# Computed degree of spin polarisation near the Fermi level and net spin moment per atom for crystals that contain tungsten

The following table contains calculated degree of spin polarisation near the Fermi level and net spin moment per atom for 12 crystals that contain tungsten. The calculations were done with PBE in GPAW 26.7.0.

```
crystal  structure  degree of spin polarisation (%)  net moment per atom (μB)
CrWO6       P4/mmm                               31                     0.030
CrAl8W        C2/m                                8                     0.101
VWSe4         Cmmm                               13                     0.114
TiAl4W        F222                                4                     0.150
CrGa8W        C2/m                               13                     0.172
AlFe2W     Heusler                               90                     0.223
NbVWO6          Cm                                7                     0.237
CoNiW2      P4/mmm                                0                     0.266
TiNi4W       F-43m                                7                     0.308
CoWGe        P-62m                               23                     0.342
FeWSn2        P2_1                               47                     0.524
FeNiPtW       P4mm                               36                     0.832
```

In this table I see no clear relation between the degree of spin polarisation near the Fermi level and the net spin moment per atom. Of the crystals in the table, 3 contain iron. Their mean degree of spin polarisation near the Fermi level is 58 %, while that of the others is 12 %.